**Results for crystals of space group I4/m: formation energy, volume per atom and density**

For 12 crystals of space group I4/m, the formation energy, volume per atom and density were calculated with PBE using VASP 6.6.1, and the results are given below.

| crystal | formation energy (eV/atom) | volume per atom (Å³) | density (g/cm³) |
|---|---|---|---|
| Mg4CdO5 | -2.3230 | 10.520 | 4.57 |
| Na4PtO4 | -1.1818 | 13.816 | 4.69 |
| Cs2ZnSnBr6 | -1.3030 | 35.541 | 4.34 |
| W4Mo | -0.0033 | 16.094 | 17.15 |
| Ca2ScTaO6 | -3.1780 | 12.673 | 5.27 |
| SnPbO3 | -1.3597 | 17.999 | 6.90 |
| Nb4CN4 | -0.8934 | 11.632 | 6.97 |
| V5CN4 | -0.9082 | 8.807 | 6.09 |
| HfTiCd2O6 | -2.3207 | 12.227 | 7.43 |
| Sr2TiRuS6 | -1.1822 | 20.449 | 4.19 |
| Pt4Ir | 0.0467 | 15.379 | 21.00 |
| ZrHfCd2O6 | -2.3969 | 13.202 | 7.43 |

Sorting by density gives no clear order in volume per atom. Density equals the mean atomic mass divided by the volume per atom. With mass in u and volume in Å³, multiplying the ratio by 1.6605 gives g/cm³. The volume per atom ranges from 8.807 Å³ for V5CN4 to 35.541 Å³ for Cs2ZnSnBr6.

PBE usually overestimates volumes slightly, so the resulting densities are slightly too low.